Listed are 11 films with (11-20) faces that contain germanium with their electron affinity, ionisation energy and band gap, all computed at the r2SCAN level in VASP 6.6.1. Before these calculations, each structure was relaxed with PBEsol.

```
crystal,crystal structure,film,electron affinity (eV),ionisation energy (eV),band gap (eV)
SiGe4Sn(11-20),P3m1,"8.2 Å, H-capped",3.4,4.7,1.257
Ge7C(11-20),P3m1,7.6 Å,4.4,4.7,0.276
Ge4SnTe4S(11-20),R3m,4.2 Å,3.9,4.7,0.829
GeSnTeS(11-20),R3m,8.3 Å,4.0,4.8,0.827
Si3Ge(11-20),R3m,"7.8 Å, H-capped",3.4,4.8,1.426
SiGe2Sn(11-20),R3m,"6.2 Å, H-capped",3.2,4.8,1.601
GeSn2Te2S(11-20),P3m1,4.2 Å,3.7,4.9,1.194
GeSb2Se4(11-20),R-3m,7.7 Å,4.1,4.9,0.802
HgGeSb2(11-20),R3m,4.5 Å,4.4,5.0,0.556
SiGe2(11-20),P3m1,"4.0 Å, H-capped",2.7,5.1,2.395
Si3Ge2Sn(11-20),P3m1,"4.0 Å, H-capped",2.8,5.1,2.328
```

- The largest band gap belongs to SiGe2(11-20) (2.395 eV), the smallest band gap to Ge7C(11-20) (0.276 eV).
- Where the electron affinity is larger, the band gap is mostly smaller.
- Crystals that contain silicon (5 in the table) average 1.801 eV in band gap, the remaining ones 0.747 eV.